## Summary of volume per atom, minimum direct gap and density for crystals of two elements

Calculations with BLYP in SIESTA were carried out for 14 crystals of two elements, and the resulting volume per atom, minimum direct gap and density are collected below. The mean atomic mass follows directly from the formula of each crystal and is not a calculated result.

```
crystal	structure	mean atomic mass (u)	volume per atom (Å³)	minimum direct gap (eV)	density (g/cm³)
Nb2O5	Pmmn	38.0	14.8	2.61	4.27
WO3	P6/mmm	58.0	15.7	1.23	6.14
Si3N4	P6_3/m	20.0	11.0	4.37	3.04
AlN	rock salt	20.5	8.8	5.28	3.88
Ta2O5	Cm	63.1	13.6	2.95	7.73
Ta2O5	I4/mmm	63.1	19.5	1.56	5.36
SiO2	Fddd	20.0	14.4	5.51	2.32
Si3N4	I-43d	20.0	10.1	4.23	3.30
Nb2O5	C2/m	38.0	14.8	2.57	4.27
YF3	ReO3 type	36.5	21.3	7.71	2.84
HfO2	P4_2/mnm	70.2	13.1	3.71	8.90
SnO2	P4_2/nmc	50.2	12.6	0.21	6.61
HfO2	I4_1/amd	70.2	14.6	4.49	7.96
Ta2O5	C2/c	63.1	12.7	3.08	8.27
```

- A general tendency is seen: as the mean atomic mass becomes higher, the density mostly becomes higher too.
- An exception is seen for Ta2O5 (I4/mmm) and SnO2: Ta2O5 (I4/mmm) has the higher mean atomic mass of the two (63.1 u against 50.2 u), yet its density is lower (5.36 g/cm³ against 6.61 g/cm³).
- Despite the heavier atoms of Ta2O5 (I4/mmm), its density is lower than that of SnO2. The volume per atom is larger (19.5 Å³ against 12.6 Å³), and since density is mass over volume per atom, this accounts for the difference.
- For YF3, a higher mean atomic mass is obtained than for Si3N4 (I-43d) (36.5 u against 20.0 u). Even so, the density of YF3 (2.84 g/cm³) is lower than that of Si3N4 (I-43d) (3.30 g/cm³), so this pair runs counter to the tendency as well.
- Since density equals mean atomic mass over volume per atom, the larger volume per atom of YF3 (21.3 Å³, compared with 10.1 Å³ for Si3N4 (I-43d)) makes it the less dense crystal, even though its atoms are heavier.
- The 3 crystals that contain silicon have a mean density of 2.89 g/cm³, the others one of 6.02 g/cm³.
- For HfO2 (P4_2/mnm), a density of 8.90 g/cm³ is obtained, the highest in the table. The lowest, 2.32 g/cm³, is obtained for SiO2.